Listed here are the maximum gap near the Fermi level, defect formation energy, maximum shift of a host atom and outward shift of the neighbours of 8 point defects in crystals that contain bromine. All values were obtained from PBE calculations run in Quantum ESPRESSO 7.5.

```
crystal     crystal structure                                                                        defect  max. gap near the Fermi level (eV)  defect formation energy (eV)  max. shift of a host atom (Å)  mean outward shift of neighbours (Å)
Au2BrCl                I4_1md  Cl-on-Br antisite, −2.4% biaxial strain in the (001) plane, cell of 32 atoms                                2.06                          -0.1                          0.067                                  -0.1
Cs4I3Br                 Im-3m                                            I-on-Br antisite, cell of 32 atoms                                3.77                           0.3                          0.070                                   0.1
AgBr                rock salt                                                  Ag vacancy, cell of 31 atoms                                0.83                           0.3                          0.106                                   0.1
NaBr                rock salt                                                  Na vacancy, cell of 31 atoms                                4.14                           4.3                          0.106                                   0.1
CsBr                   I4/mmm         Cs vacancy, −1.5% biaxial strain in the (001) plane, cell of 31 atoms                                4.38                           0.9                          0.190                                   0.1
Cs2LiInBr6              Fm-3m                                                  Cs vacancy, cell of 29 atoms                                2.03                           4.9                          0.231                                   0.0
PbSbBrO2                 I4mm                                           Pb-on-Sb antisite, cell of 25 atoms                                2.13                           0.3                          0.258                                   0.3
K3BrCl2                 P-6m2                                    K vacancy (next to 6 Cl), cell of 23 atoms                                4.72                           4.6                          0.459                                   0.2
```

Of all entries, the K vacancy in K3BrCl2 has the largest maximum shift of a host atom, at 0.459 Å, while the Cl-on-Br antisite in Au2BrCl has the smallest maximum shift of a host atom, at 0.067 Å. Where a crystal has a larger outward shift of the neighbours than another, its maximum shift of a host atom is in most cases larger as well. A counterexample is given by the I-on-Br antisite in Cs4I3Br and the Cs vacancy in Cs2LiInBr6. Although the I-on-Br antisite in Cs4I3Br has the larger outward shift of the neighbours (0.1 Å against 0.0 Å), a smaller maximum shift of a host atom is obtained for it (0.070 Å against 0.231 Å). All defects are taken as neutral, with energies given relative to the pure elements as the source and sink of atoms.